Below are the defect formation energy, maximum shift of a host atom and outward shift of the neighbours for 13 silicon vacancies. I obtained every value from SevenNet-l3i5 calculations run in SevenNet.

```
crystal,crystal structure,defect,defect formation energy (eV),max. shift of a host atom (Å),mean outward shift of neighbours (Å)
Si4GeSn3,P3m1,"Si vacancy (site 3 of 4), cell of 31 atoms",1.21,2.01,-0.549
Si,R-3,"Si vacancy (site 1 of 2), cell of 31 atoms",1.48,1.15,-0.380
CaMgSi,Pnma,"Si vacancy, cell of 23 atoms",1.58,0.13,0.064
Si3Ge13,Cm,"Si vacancy (site 1 of 2), cell of 31 atoms",1.65,0.38,-0.296
Si9Ge,R3m,"Si vacancy (site 8 of 9), cell of 29 atoms",1.76,2.06,-0.575
CaSi2,R-3m,"Si vacancy, −1.2% biaxial strain in the (0001) plane, cell of 47 atoms",2.08,0.29,-0.284
Si7Ge,Pm,"Si vacancy (site 5 of 7), cell of 31 atoms",2.33,0.38,-0.273
Si11Ge,P-4m2,"Si vacancy (site 3 of 6), cell of 47 atoms",2.37,0.26,-0.252
SiGe,P2_1,"Si vacancy (site 1 of 8), cell of 31 atoms",2.51,0.39,-0.255
Sc4Ir7Si6,Im-3m,"Si vacancy, cell of 33 atoms",2.58,0.31,0.105
SiC,wurtzite,"Si vacancy, cell of 47 atoms",6.50,0.23,0.174
Si4SnC5,Cm,"Si vacancy (site 4 of 4), cell of 29 atoms",7.04,0.31,0.207
Si3GeO8,Cmmm,"Si vacancy (site 1 of 2), cell of 23 atoms",14.35,0.22,0.131
```

I see a general tendency for a higher defect formation energy to go with a larger outward shift of the neighbours. The trend does not hold for the Si vacancy in CaSi2 and the Si vacancy in CaMgSi. Although the defect formation energy of the Si vacancy in CaSi2 is higher (2.08 eV compared with 1.58 eV), its outward shift of the neighbours of -0.284 Å is smaller than the 0.064 Å of the Si vacancy in CaMgSi. The Si vacancy in Si3GeO8 comes out with the highest defect formation energy in the table, 14.35 eV, while the lowest defect formation energy, 1.21 eV, belongs to the Si vacancy in Si4GeSn3.

All defects I consider are neutral. Their energies refer to atoms exchanged with the pure elements.